# Calculated volume per atom, Young's modulus and maximum zone-centre phonon frequency without LO shift of crystals that contain antimony

Table contents: volume per atom, Young's modulus and maximum zone-centre phonon frequency without LO shift of 17 crystals that contain antimony, from PET-OMat-S calculations performed with UPET. Mean atomic masses are derived from the formulae and do not result from the calculations.

```
crystal	structure	volume per atom (Å³)	mean atomic mass (u)	Young's modulus (GPa)	max. phonon at Γ, no LO shift (cm⁻¹)
Sc2FeSbO6	Cm	16.603	36.4	64.56	683.47
AlBSbP	Pmm2	19.392	47.6	61.58	591.12
InBSbN	R3m	17.741	65.3	110.73	860.53
Ga2SbAsP2	Imm2	23.697	66.3	59.81	359.41
Ba2SbAsS6	Fm-3m	25.027	66.4	82.16	294.12
InBSbP	R3m	22.290	69.6	104.59	663.27
Mn3In2Co6Sb	P-3m1	13.364	72.5	194.01	244.71
Ca3Ag3SbAs2	P-62m	22.961	79.5	79.61	218.10
Ni3Sn3Sb	Cm	18.288	93.4	114.37	240.48
HfTiSbP	P6_3mc	19.451	94.8	170.73	380.48
In5Sb2As2P	Cm	31.556	99.8	59.39	279.18
In2BSb3	Imm2	29.429	101.0	66.45	510.90
Al2GaTlSb4	P-4m2	32.224	101.9	57.46	309.43
BiSb3Te4Se2	Cm	33.645	124.3	21.19	173.08
In5BiSb4	Cm	37.258	127.0	36.76	165.08
Hf6AlBSb	P-6	19.516	136.7	184.22	498.51
Ta2AgSb3	P-4m2	21.233	139.2	149.49	196.55
```

The data show a general trend of Young's modulus falling with increasing volume per atom. Ta2AgSb3 deviates from this trend: its volume per atom (21.233 Å³) exceeds that of Sc2FeSbO6 (16.603 Å³), yet its Young's modulus (149.49 GPa) is higher than that of Sc2FeSbO6 (64.56 GPa). Among the listed crystals, Young's modulus is highest for Mn3In2Co6Sb (194.01 GPa) and lowest for BiSb3Te4Se2 (21.19 GPa).